We calculated the minimum optical phonon frequency and lattice parameter a of 11 crystals of space group Fm-3m that contain oxygen with MACE-MPA-0. The calculations were run in MACE. The results are in the table.

| crystal | min. optical phonon at Γ (cm⁻¹) | a (Å) |
|---|---|---|
| Mg2ZrPbO6 | −297.2 | 8.31 |
| La2CoSnO6 | −261.6 | 8.05 |
| KCa2OsO6 | −254.1 | 8.49 |
| La2YAlO6 | −251.9 | 8.08 |
| Ca2TiPbO6 | −235.7 | 8.15 |
| NaCa2OsO6 | −229.6 | 8.05 |
| Na2NbVO6 | −228.7 | 7.79 |
| Ca2ScRuO6 | −215.7 | 7.97 |
| Ba2TaBiO6 | −131.1 | 8.70 |
| Ba2TiMoO6 | −91.6 | 8.19 |
| Ba2CrReO6 | 116.0 | 8.14 |

Ba2CrReO6 has the highest minimum optical phonon frequency in the table, at 116.0 cm⁻¹. Mg2ZrPbO6 has the lowest minimum optical phonon frequency, at −297.2 cm⁻¹. We see no clear link between the lattice parameter a and the minimum optical phonon frequency here. Compare Ca2TiPbO6 and Ba2CrReO6. Their lattice parameter a is nearly equal, at 8.15 Å and 8.14 Å. Their minimum optical phonon frequency differs clearly, at −235.7 cm⁻¹ and 116.0 cm⁻¹. Taking only the 3 crystals that contain barium, the mean minimum optical phonon frequency is −35.6 cm⁻¹. Taking all the others, it is −246.8 cm⁻¹.

The table lists the phonon frequencies. Negative numbers here mean imaginary frequencies. So a negative entry tells us that the structure is not stable in this form.